Using LDA in the unnamed plane-wave code, we calculated the volume per atom and longitudinal speed of sound of 8 crystals that contain ruthenium, and the results are listed below. Unlike the other columns, the mean atomic mass comes straight from the formula rather than from the calculations.

```
crystal	structure	mean atomic mass (u)	volume per atom (Å³)	longitudinal speed of sound (km/s)
AlRu2Mo	Heusler	81.27	13.6	6.5
FeRuSe4	P2/m	78.80	16.6	6.0
TiRuPb2O6	P4/mmm	65.93	11.7	6.0
NiRuSi2	P2_1	53.98	11.7	7.1
Ba2TiRuO6	P4/mmm	51.96	12.1	7.1
FeRuS4	P2/m	47.53	13.8	7.9
RuO2	Pa-3	44.36	9.1	8.4
Ca2TiRuO6	P4/mmm	32.51	11.0	8.4
```

Crystals with a higher mean atomic mass tend to have a lower longitudinal speed of sound, though there are exceptions. Exceptions exist. For AlRu2Mo, the mean atomic mass is 81.27 u and the longitudinal speed of sound 6.5 km/s, for TiRuPb2O6 they are 65.93 u and 6.0 km/s, so the mean atomic mass of AlRu2Mo is higher while its longitudinal speed of sound is higher. Volumes from LDA tend to be a little smaller than measured ones, which makes the densities slightly high.